Below we give the elastic constant C13 and formation energy for 16 crystals that contain cobalt, as calculated with SevenNet-0 in SevenNet.

| crystal | structure | C13 (GPa) | formation energy (eV/atom) |
|---|---|---|---|
| Al2CoCuRu2 | P4/mmm | 203.73 | -0.29 |
| Co2Rh | P-3m1 | 164.32 | 0.05 |
| MnFeCo4Ni2 | P3m1 | 157.52 | 0.05 |
| CoNiRu2Si8 | R-3m | 149.93 | -0.41 |
| NbCo2Pt | P4/mmm | 141.99 | -0.33 |
| TiZn2Co | P4/mmm | 133.52 | -0.16 |
| Ti2CoRuSb2 | R3m | 104.12 | -0.57 |
| Hf2Co | I4/mcm | 104.11 | -0.34 |
| La2Co3AuSi4 | P-4m2 | 101.58 | -0.68 |
| AlCo4Si | P-6m2 | 92.58 | -0.36 |
| TiAl8Co4 | I4/mmm | 79.91 | -0.54 |
| InCoCu | P3m1 | 76.17 | 0.31 |
| TiCo3Cu4 | P3m1 | 74.46 | 0.07 |
| FeCo4Ni | P3m1 | 71.21 | 0.05 |
| BaCo2AsP | I4mm | 61.82 | -0.78 |
| AlCo2Ag | P-6m2 | 58.49 | 0.10 |

InCoCu has the highest formation energy in the table (0.31 eV/atom), and BaCo2AsP has the lowest formation energy (-0.78 eV/atom). The formation energy and the elastic constant C13 show no clear relation in this table. Averaged over the 3 crystals that contain copper, the formation energy is 0.03 eV/atom. The other crystals give a mean of -0.30 eV/atom.